The table lists band gaps for 12 crystals that contain selenium, calculated at the HSE06 level with VASP 6.6.1. All crystal structures are those relaxed with r2SCAN before the present runs. The mean atomic mass needs no calculation of the crystal and is derived from the formula alone.

| crystal | structure | band gap (eV) | mean atomic mass (u) |
|---|---|---|---|
| Mg3SeS2 | Imm2 | 3.9 | 36 |
| Li2MgSiSe3S | Cm | 3.5 | 42 |
| MgZn3Se4 | P3m1 | 2.6 | 67 |
| TiCu2Se3 | Imm2 | 1.2 | 69 |
| Sr2SeS | P4/mmm | 3.3 | 72 |
| SnSeS | I2_12_12_1 | 2.6 | 77 |
| NiWSe4 | P2/c | 0.0 | 93 |
| In3AgSbAsSe2 | Pm | 0.2 | 101 |
| HfSe2 | Pca2_1 | 1.5 | 112 |
| Sn2Pb3Se4S | Cm | 0.5 | 121 |
| LaTlSe2 | R-3m | 2.2 | 125 |
| Sn2Pb3Se5 | C2/m | 0.3 | 125 |

The band gap ranges from 0.0 eV for NiWSe4 to 3.9 eV for Mg3SeS2. In general, the band gap is smaller where the mean atomic mass is higher. Compare LaTlSe2 with NiWSe4: the mean atomic mass is 125 u against 93 u, while the band gap is 2.2 eV against 0.0 eV, so the band gap of LaTlSe2 is larger despite its higher mean atomic mass. Averaged over the 3 crystals that contain magnesium, the band gap is 3.3 eV, compared with 1.3 eV for the rest.